## Crystals of the CsCl type that contain germanium: density and lattice parameter a

Using GPAW 26.7.0 with r2SCAN, we calculated the density and lattice parameter a of 6 crystals of the CsCl type that contain germanium. Here are the numbers. The mean atomic mass in the table comes straight from the formula, not from the calculations.

\begin{tabular}{lrrr}
\hline
crystal & density (g/cm³) & a (Å) & mean atomic mass (u) \\
\hline
CoGe & 8.98 & 2.8973 & 65.78 \\
NiGe & 8.64 & 2.9336 & 65.66 \\
RuGe & 10.57 & 3.0107 & 86.85 \\
RhGe & 10.20 & 3.0573 & 87.77 \\
GeSe & 6.12 & 3.4512 & 75.80 \\
GeSb & 7.15 & 3.5608 & 97.19 \\
\hline
\end{tabular}

The lattice parameter a and the mean atomic mass mostly move together here. A crystal with a larger lattice parameter a usually also has a higher mean atomic mass. One exception is NiGe compared with CoGe: NiGe has the larger lattice parameter a of the two (2.9336 Å against 2.8973 Å), yet its mean atomic mass is lower (65.66 u against 65.78 u). For the lattice parameter a, the range runs from 2.8973 Å for CoGe up to 3.5608 Å for GeSb.